Young's modulus, band gap and elastic constant C44 of crystals that contain niobium

This brief covers 12 crystals that contain niobium. For each, it gives Young's modulus, band gap and elastic constant C44. The values come from LDA calculations run in the unnamed plane-wave code.

```
crystal,structure,Young's modulus (GPa),band gap (eV),C44 (GPa)
Ta2NbN3,R32,625,0.00,259.8
TaNbC2,P-6m2,341,0.00,67.2
Rb2TaNbO6,P4/mmm,331,1.55,110.1
Cs2TaNbO6,P4/mmm,321,1.31,118.7
Na2TaNbO6,P4/mmm,293,1.71,77.3
ScNbSiGeO8,I-4m2,259,3.23,99.1
LuNbSiGeO8,I-4m2,253,3.07,94.2
YNbSiGeO8,I-4m2,243,3.02,89.6
KNaTaNbO6,R3,184,2.27,60.1
Na2Li2TaNb3O12,R3,178,3.18,63.5
YNbSiGeS8,I-4m2,94,0.53,35.8
NbPbS2,P6_3/mmc,80,0.00,7.2
```

At the top of the elastic constant C44 range is Ta2NbN3, with 259.8 GPa. At the bottom is NbPbS2, with 7.2 GPa. The Young's modulus and the elastic constant C44 tend to rise together. Crystals with a higher Young's modulus mostly have a higher elastic constant C44. Not every pair fits. For TaNbC2, the Young's modulus is 341 GPa, higher than the 259 GPa of ScNbSiGeO8. Its elastic constant C44 of 67.2 GPa is lower than the 99.1 GPa of ScNbSiGeO8. Na2TaNbO6 and LuNbSiGeO8 form another exception. Na2TaNbO6 has the higher Young's modulus, at 293 GPa against 253 GPa. Yet its elastic constant C44 is lower, at 77.3 GPa against 94.2 GPa.